Calculated values of maximum atomic spin moment, density of states near the Fermi level and degree of spin polarisation near the Fermi level for crystals that contain gallium

The table lists the maximum atomic spin moment, density of states near the Fermi level and degree of spin polarisation near the Fermi level of 7 crystals that contain gallium, calculated with PBEsol in VASP. Unlike the other columns, the mean atomic mass was derived from the chemical formula rather than from the calculations.

<table>
<tr><th>crystal</th><th>structure</th><th>max. spin moment of an atom (μB)</th><th>DOS within 0.2 eV of the Fermi level (states/eV per atom)</th><th>degree of spin polarisation (%)</th><th>mean atomic mass (u)</th></tr>
<tr><td>MnGa2PbO6</td><td>P-6m2</td><td>3.5</td><td>0.15</td><td>0.0</td><td>49.8</td></tr>
<tr><td>HfMnGa2</td><td>Cmmm</td><td>2.6</td><td>0.61</td><td>2.8</td><td>93.2</td></tr>
<tr><td>Mn4AlGa3</td><td>Pmmm</td><td>2.4</td><td>0.48</td><td>28.0</td><td>57.0</td></tr>
<tr><td>GdGa</td><td>CsCl type</td><td>6.8</td><td>0.57</td><td>41.3</td><td>113.5</td></tr>
<tr><td>GaCo</td><td>R-3m</td><td>0.7</td><td>0.77</td><td>43.3</td><td>64.3</td></tr>
<tr><td>Ga2Fe6C</td><td>P4/mmm</td><td>2.2</td><td>0.74</td><td>67.2</td><td>54.1</td></tr>
<tr><td>CrGaF5</td><td>Immm</td><td>3.7</td><td>0.18</td><td>100.0</td><td>31.0</td></tr>
</table>

The highest density of states near the Fermi level in the set belonged to GaCo, at 0.77 states/eV per atom, while MnGa2PbO6 had the lowest density of states near the Fermi level, at 0.15 states/eV per atom. On the whole, the density of states near the Fermi level and the maximum atomic spin moment moved in opposite directions: crystals whose density of states near the Fermi level was higher mostly had a smaller maximum atomic spin moment. For GdGa and MnGa2PbO6, the relation was reversed: GdGa had the higher density of states near the Fermi level (0.57 states/eV per atom, compared with 0.15 states/eV per atom), yet its maximum atomic spin moment (6.8 μB) was larger than that of MnGa2PbO6 (3.5 μB).